Calculated defect formation energy and maximum atomic spin moment of point defects in crystals that contain thorium

This memo collects calculated defect formation energy and maximum atomic spin moment for 6 point defects in crystals that contain thorium. The calculations were run with PBEsol in VASP.

<table>
<tr><th>crystal</th><th>crystal structure</th><th>defect</th><th>defect formation energy (eV)</th><th>max. spin moment of an atom (μB)</th></tr>
<tr><td>Th2Ni17</td><td>P6_3/mmc</td><td>Ni-on-Th antisite (18-fold site), cell of 38 atoms</td><td>5.50</td><td>0.6</td></tr>
<tr><td>ThCr4Al8</td><td>I4/mmm</td><td>Al vacancy (12-fold site), cell of 25 atoms</td><td>2.86</td><td>1.1</td></tr>
<tr><td>ThCr2Si2</td><td>I4/mmm</td><td>H interstitial, cell of 26 atoms</td><td>0.08</td><td>2.1</td></tr>
<tr><td>ThFe2Si2</td><td>I4/mmm</td><td>Fe-on-Th antisite, cell of 25 atoms</td><td>4.73</td><td>2.9</td></tr>
<tr><td>Th2CeO6</td><td>Immm</td><td>Ce vacancy, cell of 35 atoms</td><td>17.07</td><td>0.3</td></tr>
<tr><td>ThFe2SiC</td><td>Cmcm</td><td>Th vacancy, cell of 29 atoms</td><td>5.44</td><td>0.6</td></tr>
</table>

In most cases, a larger maximum atomic spin moment goes together with a lower defect formation energy. One exception: the Fe-on-Th antisite in ThFe2Si2 has a larger maximum atomic spin moment than the Al vacancy in ThCr4Al8 (2.9 μB against 1.1 μB), while the defect formation energy of the Fe-on-Th antisite in ThFe2Si2 is higher (4.73 eV against 2.86 eV).

The 3 crystals that contain silicon have a mean maximum atomic spin moment of 1.9 μB. For the others, the mean is 0.7 μB. At the upper end of the maximum atomic spin moment values is the Fe-on-Th antisite in ThFe2Si2, with 2.9 μB. At the lower end is the Ce vacancy in Th2CeO6, with 0.3 μB.